The following 6 films that contain scandium were calculated with LDA, using CP2K. For each crystal the table shows the density of states near the Fermi level and work function. Structural relaxation was done beforehand with PBE.

| crystal | crystal structure | film | DOS within 0.2 eV of the Fermi level (states/eV per atom) | work function (eV) |
|---|---|---|---|---|
| ScN(110) | rock salt | 8.0 Å | 0.1 | 3.556 |
| ScCu3(100) | I4/mmm | 3.9 Å | 0.8 | 3.635 |
| Sc5PN4(001) | I4/m | 7.1 Å | 0.0 | 4.226 |
| ScZn2(001) | I4_1/amd | 5.9 Å | 0.8 | 3.422 |
| Sc2Pb(10-10) | P6_3/mmc | 8.9 Å | 1.6 | 3.837 |
| Sc2Al(11-20) | P6_3/mmc | 7.3 Å | 1.4 | 3.987 |

Knowing the density of states near the Fermi level of a crystal in this table tells you little about its work function. Sc2Pb(10-10) has the highest density of states near the Fermi level in the table (1.6 states/eV per atom), and Sc5PN4(001) the lowest (0.0 states/eV per atom).